### Table of maximum atomic spin moment and formation energy for crystals of space group C2/c

Listed are 7 crystals of space group C2/c with their maximum atomic spin moment and formation energy, each calculated with PBE+U in VASP 6.6.1.

```
crystal    max. spin moment of an atom (μB)  formation energy (eV/atom)
KNiCu2F7                               1.84                       -2.14
Li2CrO3                                2.10                       -2.26
V2Zn2CoO8                              2.70                       -1.98
CrPdO3                                 2.97                       -1.31
Na3CoP2O8                              3.13                       -2.39
Ca3CrPtO6                              3.68                       -2.47
Gd2SeCl4                               6.86                       -2.58
```

At the extremes of formation energy stand CrPdO3 with -1.31 eV/atom and Gd2SeCl4 with -2.58 eV/atom. Where the maximum atomic spin moment is larger, the formation energy is mostly lower. The tendency does not hold for CrPdO3 and KNiCu2F7: the maximum atomic spin moment of CrPdO3 is larger (2.97 μB against 1.84 μB), but its formation energy, -1.31 eV/atom, is higher than that of KNiCu2F7, -2.14 eV/atom.